### C-axis product of resistivity and mean free path and Drude plasma energy for a set of crystals of two elements

With LDA in FLEUR, the c-axis product of resistivity and mean free path and Drude plasma energy were calculated for 8 crystals of two elements. The table collects the results. Before these calculations, the crystal structures had been relaxed with PBE. Of the listed quantities, only the mean atomic mass is not a calculated result, since the formula fixes it.

| crystal | mean atomic mass (u) | c-axis product of resistivity and mean free path (×10⁻¹⁶ Ω m²) | Drude plasma energy (eV) |
|---|---|---|---|
| ZrHf (WC type) | 135 | 13.742 | 3.78 |
| AgPd (P4/mmm) | 107 | 12.380 | 6.54 |
| CaAg (CsCl type) | 74 | 9.414 | 6.29 |
| NiCu (P4/mmm) | 61 | 9.100 | 5.63 |
| SnPb (P4/mmm) | 163 | 9.047 | 8.85 |
| AlAg (P4/mmm) | 67 | 8.593 | 8.56 |
| InSn (P4/mmm) | 117 | 7.531 | 9.67 |
| RhIr (P4/mmm) | 148 | 3.879 | 9.61 |

A larger c-axis product of resistivity and mean free path usually comes with a lower Drude plasma energy in this table, with some exceptions. One exception is AgPd: its c-axis product of resistivity and mean free path is larger than that of NiCu (12.380 ×10⁻¹⁶ Ω m² against 9.100 ×10⁻¹⁶ Ω m²), yet its Drude plasma energy is higher, at 6.54 eV against 5.63 eV. The largest c-axis product of resistivity and mean free path in the table belongs to ZrHf, at 13.742 ×10⁻¹⁶ Ω m², and the smallest to RhIr, at 3.879 ×10⁻¹⁶ Ω m².